Calculated longitudinal speed of sound, minimum optical phonon frequency and transverse speed of sound of crystals of space group P-3m1 that contain nitrogen

The table below lists the longitudinal speed of sound, minimum optical phonon frequency and transverse speed of sound of 11 crystals of space group P-3m1 that contain nitrogen, all calculated with SevenNet-0 in SevenNet.

| crystal | longitudinal speed of sound (km/s) | min. optical phonon at Γ (cm⁻¹) | transverse speed of sound (km/s) |
|---|---|---|---|
| Ti6C5N | 9.8 | 100.24 | 5.6 |
| Ti5NbN6 | 8.7 | 92.69 | 4.6 |
| HfTiN2 | 6.7 | 88.93 | 3.5 |
| Zr6C5N | 8.0 | 81.97 | 4.6 |
| TaMoN2 | 6.7 | 80.75 | 3.3 |
| ZrMo3N4 | 7.6 | 73.71 | 3.7 |
| HfMoN2 | 5.8 | 66.46 | 2.5 |
| Zr7VN8 | 7.2 | 66.05 | 3.7 |
| Hf6C5N | 5.9 | 59.90 | 3.3 |
| Hf3Mo3C2N4 | 5.8 | 45.93 | 2.8 |
| CrWMo2N4 | 6.5 | -73.95 | 2.9 |

Crystals with a higher longitudinal speed of sound tend to have a higher minimum optical phonon frequency as well. Not every pair follows this pattern. Although ZrMo3N4 has a higher longitudinal speed of sound than HfTiN2, 7.6 km/s versus 6.7 km/s, its minimum optical phonon frequency of 73.71 cm⁻¹ is lower than that of HfTiN2, which is 88.93 cm⁻¹. The minimum optical phonon frequency ranges from -73.95 cm⁻¹ for CrWMo2N4 to 100.24 cm⁻¹ for Ti6C5N. Some of the phonon frequencies listed in the table are negative. By the usual convention these are imaginary frequencies, and their presence shows that the structure, as given, is not stable.